The following entries cover 13 crystals that contain sulfur. Their volume per atom, elastic constant C33 and elastic constant C44 are calculated values, obtained with MACE-MPA-0 in MACE.

| crystal | structure | volume per atom (Å³) | C33 (GPa) | C44 (GPa) |
|---|---|---|---|---|
| LiGaS2 | R3m | 18.1 | 104 | 1 |
| CdHgSeS | P3m1 | 28.6 | 79 | 12 |
| ZnHgS2 | P-6m2 | 23.5 | 54 | 17 |
| MgZn2HgS4 | P3m1 | 22.6 | 110 | 17 |
| TlCuS2 | P-4m2 | 22.9 | 71 | 18 |
| LaTlS2 | R-3m | 29.9 | 55 | 18 |
| ZnPb3S4 | R-3m | 24.2 | 89 | 18 |
| Eu2TeS | P4/mmm | 30.5 | 104 | 19 |
| Zn2HgS3 | P3m1 | 22.3 | 119 | 20 |
| MgS | wurtzite | 23.2 | 76 | 20 |
| Cd2SeS | P-4m2 | 28.2 | 53 | 21 |
| Co3PtGeS2 | R-3m | 14.2 | 164 | 59 |
| ZrMoCS | P-6m2 | 14.0 | 220 | 66 |

At one end of the range stands Eu2TeS, with a volume per atom of 30.5 Å³. At the other stands ZrMoCS, with 14.0 Å³. On the whole, the volume per atom is smaller where the elastic constant C33 is higher. Compared with ZnHgS2, Eu2TeS has the higher elastic constant C33 (104 GPa against 54 GPa) and yet the larger volume per atom (30.5 Å³ against 23.5 Å³).